We calculated the bulk modulus, volume per atom and density of 18 crystals with the rock-salt structure with vdW-DF-cx, using SIESTA, and collected the results in the table below. The mean atomic mass in the table comes straight from the formula, not from the calculations.

\begin{tabular}{lrrrr}
\hline
crystal & bulk modulus (GPa) & volume per atom (Å³) & density (g/cm³) & mean atomic mass (u) \\
\hline
TiN & 290.16 & 9.44 & 5.444 & 30.9 \\
InSb & 53.48 & 28.24 & 6.957 & 118.3 \\
CaS & 61.19 & 22.74 & 2.634 & 36.1 \\
PbS & 57.78 & 26.50 & 7.497 & 119.6 \\
MgTe & 48.60 & 26.61 & 4.739 & 76.0 \\
CdTe & 58.53 & 27.60 & 7.220 & 120.0 \\
InAs & 67.58 & 23.25 & 6.777 & 94.9 \\
ZrN & 271.55 & 11.95 & 7.312 & 52.6 \\
SnTe & 43.18 & 32.23 & 6.346 & 123.2 \\
NaBr & 20.55 & 27.01 & 3.163 & 51.4 \\
LuS & 111.38 & 18.99 & 9.052 & 103.5 \\
HfN & 281.31 & 11.54 & 13.849 & 96.2 \\
BN & 377.55 & 5.38 & 3.832 & 12.4 \\
AlTe & 55.39 & 25.30 & 5.073 & 77.3 \\
LuSe & 92.55 & 21.86 & 9.643 & 127.0 \\
NaF & 41.17 & 13.08 & 2.665 & 21.0 \\
AlS & 71.87 & 17.38 & 2.820 & 29.5 \\
ScN & 205.92 & 11.26 & 4.348 & 29.5 \\
\hline
\end{tabular}

On the whole, the mean atomic mass goes up with the density: where the density is higher, the mean atomic mass is mostly higher too. One exception is HfN compared with SnTe: HfN has the higher density of the two (13.849 g/cm³ against 6.346 g/cm³), yet its mean atomic mass is lower (96.2 u against 123.2 u). A volume per atom of 32.23 Å³, against 11.54 Å³ for HfN, is what makes SnTe the less dense crystal, despite its heavier atoms. The same happens with BN and CaS. The density of BN, at 3.832 g/cm³, is higher than the 2.634 g/cm³ of CaS, but the mean atomic mass of BN is lower, at 12.4 u against 36.1 u. CaS is the less dense of the two even though its atoms are heavier. The reason is that they take up more room, with a volume per atom of 22.74 Å³ against 5.38 Å³ for BN. We can follow one group of the periodic table in the series TiN 5.444 g/cm³, ZrN 7.312 g/cm³, HfN 13.849 g/cm³. With each step down, the density rises.